## Calculated effective hole mass, mean nearest-neighbour distance, effective electron mass and formation energy of crystals that contain indium

Calculations with TPSS in VASP 6.6.1 give the effective hole mass, mean nearest-neighbour distance, effective electron mass and formation energy of the 11 crystals that contain indium listed in the table below.

```
crystal      structure  hole mass (mₑ)  mean nearest-neighbour distance (Å)  electron mass (mₑ)  formation energy (eV/atom)
Sc3InO6             Cm             2.7                               2.0610                0.59                      -3.046
AlGaIn2O6        P-6m2             1.8                               1.9721                0.23                      -2.067
ZrIn2PbO6          R32             2.0                               2.1009                0.85                      -1.832
Sc5InN6           P2/m             0.4                               2.2481                0.28                      -1.627
Sc5InN6          P-6m2             0.3                               2.1601                0.59                      -1.517
Y5InN6            P2/m             0.4                               2.4160                0.24                      -1.486
Al5InN6           P3m1             0.8                               1.9112                0.35                      -1.155
ScInN2          Pmc2_1             1.6                               2.1277                0.33                      -0.796
Al2In3BN6         P31m             0.3                               1.8256                0.12                      -0.318
Al2In4As3P3         Cm             0.1                               2.4952                0.06                      -0.295
GaInN2          Pmc2_1             0.1                               2.0146                0.05                      -0.180
```

Of all the crystals in the table, GaInN2 has the highest formation energy, -0.180 eV/atom, and Sc3InO6 the lowest, -3.046 eV/atom. On the whole, the effective hole mass is smaller where the formation energy is higher. This is a tendency, not a strict law. Compare ScInN2 with Sc5InN6 (P-6m2). The formation energy is -0.796 eV/atom for ScInN2 and -1.517 eV/atom for Sc5InN6 (P-6m2), so that of ScInN2 is higher. Even so, the effective hole mass of ScInN2, 1.6 mₑ, is larger than that of Sc5InN6 (P-6m2), 0.3 mₑ. Among the 3 crystals that contain oxygen, the mean formation energy is -2.315 eV/atom. The remaining crystals have a mean of -0.922 eV/atom.